Point defects in crystals that contain magnesium: outward shift of the neighbours and maximum shift of a host atom

The table lists the outward shift of the neighbours and maximum shift of a host atom of 17 point defects in crystals that contain magnesium. All values were calculated with PET-OMat-S+D3(BJ) in UPET.

```
crystal     crystal structure                                                                 defect  mean outward shift of neighbours (Å)  max. shift of a host atom (Å)
Mg3Zn2CdO6               P3m1                             Mg vacancy (site 1 of 3), cell of 35 atoms                                  0.19                            0.3
MgCdW2O8                   P2                       Mg-on-W antisite (4-fold site), cell of 24 atoms                                  0.11                            0.1
MgO                  P6_3/mmc                                           Mg vacancy, cell of 31 atoms                                  0.10                            0.1
Sr2MgWO6                 I4/m                                           Mg vacancy, cell of 39 atoms                                  0.07                            0.1
Mg4SiGeO8                P3m1                             Mg vacancy (site 2 of 2), cell of 27 atoms                                  0.06                            0.1
MgZnCl4                  P2/m                                           Zn vacancy, cell of 23 atoms                                  0.06                            0.2
MgCdTe2                 P-4m2                                    Cd-on-Mg antisite, cell of 32 atoms                                  0.05                            0.0
MgZn2O3                P6_3mc                                    Zn-on-Mg antisite, cell of 48 atoms                                  0.02                            0.0
MgGeN2                   P3m1                    N vacancy (next to 1 Ge and 3 Mg), cell of 35 atoms                                  0.00                            0.2
MgSc4ZnS8               F-43m                    S vacancy (next to 1 Mg and 3 Sc), cell of 27 atoms                                 -0.11                            0.5
MgCd2Te2Se               P3m1                                           Mg vacancy, cell of 23 atoms                                 -0.12                            0.4
MgZnCd2S4                  Pm  Mg vacancy, −1.2% biaxial strain in the (001) plane, cell of 31 atoms                                 -0.15                            0.5
MgZn2TeSe2             Cmc2_1                                           Te vacancy, cell of 23 atoms                                 -0.19                            1.1
MgZn2S3                  P3m1                              S vacancy (site 1 of 6), cell of 35 atoms                                 -0.23                            0.5
MgCd5Se6                 P3m1                             Cd vacancy (site 4 of 5), cell of 47 atoms                                 -0.27                            0.3
MgSiP2                  I-42d                                           Si vacancy, cell of 31 atoms                                 -0.52                            1.4
MgI2                CdI2 type                                     Mg-on-I antisite, cell of 27 atoms                                 -0.71                            0.7
```

Where the outward shift of the neighbours was larger, the maximum shift of a host atom was mostly smaller. The Mg vacancy in Mg3Zn2CdO6 and the Zn-on-Mg antisite in MgZn2O3 did not fit this. The outward shift of the neighbours of the Mg vacancy in Mg3Zn2CdO6 was larger (0.19 Å against 0.02 Å), but its maximum shift of a host atom, 0.3 Å, was larger than the 0.0 Å of the Zn-on-Mg antisite in MgZn2O3. The largest outward shift of the neighbours in the table belonged to the Mg vacancy in Mg3Zn2CdO6 (0.19 Å), the smallest to the Mg-on-I antisite in MgI2 (-0.71 Å). Of the crystals in the table, 6 contain oxygen. Their mean outward shift of the neighbours was 0.09 Å, against -0.20 Å for the others.